# Calculated Drude plasma energy and minimum optical phonon frequency of crystals of space group P-3m1 that contain silicon

This exercise uses calculated data for 11 crystals of space group P-3m1 that contain silicon. The table gives Drude plasma energy and minimum optical phonon frequency, obtained with PBEsol in VASP.

| crystal | Drude plasma energy (eV) | min. optical phonon at Γ (cm⁻¹) |
|---|---|---|
| SrAl2Si2 | 2.10 | 107 |
| Hf2TiSi3 | 2.57 | 112 |
| SrSi2Pb2 | 3.37 | 68 |
| Ti3MoSi2 | 3.39 | 146 |
| SrMg2Si2 | 4.20 | 125 |
| YAl2Si2 | 4.68 | 151 |
| ZrSi2N3 | 5.92 | 119 |
| Ru3Si2 | 6.31 | 112 |
| Ir3Si2 | 6.35 | 140 |
| Pd3Si2 | 6.69 | 98 |
| Pt3Si2 | 7.18 | 71 |

Sorting by the minimum optical phonon frequency does not put the Drude plasma energy in any clear order. The two quantities appear unrelated here. Look at the column for the minimum optical phonon frequency. Its largest entry, 151 cm⁻¹, is that of YAl2Si2. Its smallest entry, 68 cm⁻¹, is that of SrSi2Pb2.